**Calculated minimum optical phonon frequency and Debye temperature of crystals that contain indium**

For this exercise we computed the minimum optical phonon frequency and Debye temperature of 8 crystals that contain indium with PBE, using VASP 6.6.1, and collected the results in the following table.

```json
[
  {"crystal": "Sc4InN5 (I4/m)", "min. optical phonon at Γ (cm⁻¹)": 160.68, "elastic Debye temperature (K)": 733},
  {"crystal": "Ga3InN4 (P-43m)", "min. optical phonon at Γ (cm⁻¹)": 146.33, "elastic Debye temperature (K)": 526},
  {"crystal": "Sc5InN6 (Cmmm)", "min. optical phonon at Γ (cm⁻¹)": 145.34, "elastic Debye temperature (K)": 759},
  {"crystal": "GaInAsN (I2_12_12_1)", "min. optical phonon at Γ (cm⁻¹)": 77.24, "elastic Debye temperature (K)": 321},
  {"crystal": "K2InTl (F-43m)", "min. optical phonon at Γ (cm⁻¹)": 61.14, "elastic Debye temperature (K)": 113},
  {"crystal": "InBSbP (P3m1)", "min. optical phonon at Γ (cm⁻¹)": 56.92, "elastic Debye temperature (K)": 346},
  {"crystal": "AlGaIn2Sb4 (Pmm2)", "min. optical phonon at Γ (cm⁻¹)": 43.34, "elastic Debye temperature (K)": 218},
  {"crystal": "AlIn4As3P2 (R3m)", "min. optical phonon at Γ (cm⁻¹)": 33.56, "elastic Debye temperature (K)": 274}
]
```

The minimum optical phonon frequency is highest for Sc4InN5, at 160.68 cm⁻¹, and lowest for AlIn4As3P2, at 33.56 cm⁻¹. On the whole, the Debye temperature rises along with the minimum optical phonon frequency: where the minimum optical phonon frequency is higher, the Debye temperature is usually higher too. Not every pair follows the trend. Compare K2InTl and AlIn4As3P2: the minimum optical phonon frequency is 61.14 cm⁻¹ for K2InTl and 33.56 cm⁻¹ for AlIn4As3P2, while the Debye temperature is 113 K and 274 K, so here the Debye temperature is lower for the crystal whose minimum optical phonon frequency is higher. If we split the table into the 4 crystals that contain nitrogen and the remaining ones, the mean minimum optical phonon frequency is 132.40 cm⁻¹ for the first group and 48.74 cm⁻¹ for the second.